# Films that contain manganese, calculated maximum atomic spin moment and electron affinity

The table below lists the maximum atomic spin moment and electron affinity of 8 films that contain manganese, calculated with PBEsol in Quantum ESPRESSO.

```
crystal         crystal structure    film  max. spin moment of an atom (μB)  electron affinity (eV)
LiMnPO4(100)                  I-4  12.1 Å                              3.84                   3.851
MnWO4(001)                   P2/c   5.0 Å                              3.79                   4.125
MnHgSeS(11-20)               P3m1   4.1 Å                              3.98                   4.416
MnSeO3(100)                  Pnma   9.0 Å                              4.00                   4.461
MnO2(001)                    Pnma   9.2 Å                              2.40                   6.188
MnZnCdTe3(010)               Imm2   6.6 Å                              4.25                   4.425
MnCdTe2(11-20)               P3m1   6.8 Å                              4.25                   4.436
MnCd2S3(010)                 Imm2   6.0 Å                              4.00                   4.133
```

A mean maximum atomic spin moment of 3.51 μB was found for the 4 crystals that contain oxygen, compared with 4.12 μB for the remainder. The data showed no consistent trend between the electron affinity and the maximum atomic spin moment.